### Selected point defects in crystals that contain tellurium and their calculated change in volume per atom and substitution energy

This table gives calculated values of the change in volume per atom and substitution energy for 9 point defects in crystals that contain tellurium. The calculations used PBEsol and were carried out in VASP.

```
crystal,crystal structure,defect,change in volume (%),substitution energy (eV)
Hf2Sn2TeS7,Cm,"Sb-doped, cell of 24 atoms",0.95,3.791
Li2Cr3TeO8,R-3m,"In-doped, cell of 28 atoms",3.64,1.416
AlCuTeS,I2_12_12_1,"Cd-doped, cell of 32 atoms",1.18,0.929
Zn5Te4S,R3m,"Ga-doped, cell of 40 atoms",0.79,0.747
Te5Se4,P1,"Sb-doped, cell of 36 atoms",0.34,0.194
AlAgTe2,P3m1,"Hg-doped, cell of 36 atoms",1.08,0.185
ZnCuAgSiTe4,I-4,"Ge-doped, cell of 32 atoms",0.64,0.016
MnAl2Te4,I-42m,"Ag-doped, cell of 28 atoms",-0.36,-0.052
PtTeSe,P3m1,"Sb-doped, cell of 27 atoms",-0.18,-0.126
```

Of all the entries, In-doped Li2Cr3TeO8 shows the largest change in volume per atom (3.64 %), while Ag-doped MnAl2Te4 shows the smallest change in volume per atom (-0.36 %). The table shows a tendency for the change in volume per atom to increase along with the substitution energy, such that crystals with a higher substitution energy mostly have a larger change in volume per atom. A counterexample is provided by Sb-doped Hf2Sn2TeS7 and Cd-doped AlCuTeS. With a substitution energy of 3.791 eV, Sb-doped Hf2Sn2TeS7 exceeds the 0.929 eV of Cd-doped AlCuTeS in this respect, yet its change in volume per atom is smaller: 0.95 %, as opposed to 1.18 % for Cd-doped AlCuTeS. The defects are neutral, and their energies correspond to the exchange of atoms with the elements in their pure form.